## Crystals of three elements: Fermi velocity, Debye temperature and elastic constant C44

We calculated the Fermi velocity, Debye temperature and elastic constant C44 for 8 crystals of three elements with r2SCAN in the unnamed plane-wave code, and the results are listed below. The mean atomic mass only depends on which atoms are in the formula, so it is not part of the calculated results.

<table>
<tr><th>crystal</th><th>structure</th><th>mean atomic mass (u)</th><th>mean Fermi velocity (×10⁵ m/s)</th><th>elastic Debye temperature (K)</th><th>C44 (GPa)</th></tr>
<tr><td>AlGaAu</td><td>half-Heusler</td><td>97.89</td><td>12.1</td><td>236.9</td><td>42.9</td></tr>
<tr><td>Cu2PtW</td><td>P4/mmm</td><td>126.50</td><td>3.0</td><td>214.7</td><td>39.6</td></tr>
<tr><td>VWGe</td><td>I4mm</td><td>102.47</td><td>3.7</td><td>357.5</td><td>63.2</td></tr>
<tr><td>TaVC2</td><td>P-3m1</td><td>63.98</td><td>3.6</td><td>646.0</td><td>162.7</td></tr>
<tr><td>Cu2RhIr</td><td>P3m1</td><td>105.56</td><td>3.8</td><td>385.6</td><td>73.8</td></tr>
<tr><td>TiAlIr</td><td>I4mm</td><td>89.02</td><td>2.6</td><td>395.4</td><td>110.4</td></tr>
<tr><td>HfZn2Ga</td><td>P4/mmm</td><td>94.74</td><td>7.8</td><td>364.0</td><td>82.4</td></tr>
<tr><td>AlCuPt2</td><td>P3m1</td><td>120.17</td><td>6.6</td><td>314.0</td><td>53.6</td></tr>
</table>

The highest elastic constant C44 belongs to TaVC2 (162.7 GPa), and the lowest to Cu2PtW (39.6 GPa). Crystals with a higher elastic constant C44 mostly have a higher Debye temperature as well. The trend is not followed by HfZn2Ga and Cu2RhIr. The elastic constant C44 of HfZn2Ga is higher (82.4 GPa, against 73.8 GPa for Cu2RhIr), while the Debye temperature of HfZn2Ga, at 364.0 K, is lower than the 385.6 K of Cu2RhIr. On average, the elastic constant C44 is 55.7 GPa for the 3 crystals that contain copper and 92.3 GPa for the remaining ones.